The minimum direct gap, ionisation energy and electron affinity shown here for 14 films with (010) faces were not measured but calculated, with HSE06@PBE as implemented in GPAW 26.7.0. The crystal structures had been relaxed beforehand with PBEsol.

| crystal | crystal structure | film | minimum direct gap (eV) | ionisation energy (eV) | electron affinity (eV) |
|---|---|---|---|---|---|
| Li2TaNbO6(010) | Amm2 | 6.6 Å | 6.0 | 9.026 | 3.05 |
| Y2Si2O7(010) | P2_1/c | 10.8 Å | 5.9 | 7.829 | 1.93 |
| ZrHfO4(010) | P2_1/m | 5.2 Å | 4.7 | 6.574 | 1.90 |
| SrCa3O4(010) | C2/m | 6.9 Å | 3.5 | 4.760 | 1.23 |
| HfSiO4(010) | Cmmm | 16.3 Å | 3.3 | 8.352 | 5.01 |
| Ge2N2O(010) | Cc | 10.8 Å | 3.3 | 7.538 | 4.29 |
| CaZrS3(010) | Pnma | 5.5 Å | 2.9 | 6.713 | 3.80 |
| AlGaS3(010) | C2/m | 3.6 Å | 2.6 | 6.368 | 3.82 |
| Ga2InP3(010) | Imm2 | 17.7 Å | 2.2 | 5.682 | 4.19 |
| Ga2AsP(010) | Cm | 17.6 Å | 2.1 | 5.419 | 3.61 |
| Cd2SnO4(010) | Pbam | 9.9 Å | 2.0 | 7.152 | 5.12 |
| GaInN2(010) | Cm | 15.1 Å | 1.8 | 6.256 | 4.47 |
| TaNO(010) | P2_1/c | 10.1 Å | 1.7 | 3.933 | 2.24 |
| SiGe5(010) | Imm2 | 12.0 Å, H-capped | 1.5 | 4.699 | 3.34 |

Of the crystals in the table, Li2TaNbO6(010) had the largest minimum direct gap, at 6.0 eV, and SiGe5(010) the smallest, at 1.5 eV. Crystals with a higher ionisation energy generally also had a larger minimum direct gap. An exception to this tendency was Cd2SnO4(010): its ionisation energy was higher than that of SrCa3O4(010) (7.152 eV against 4.760 eV), yet its minimum direct gap was smaller (2.0 eV against 3.5 eV). For SrCa3O4(010) and SiGe5(010), the ionisation energy nearly coincided (4.760 eV against 4.699 eV), but the minimum direct gap did not (3.5 eV against 1.5 eV).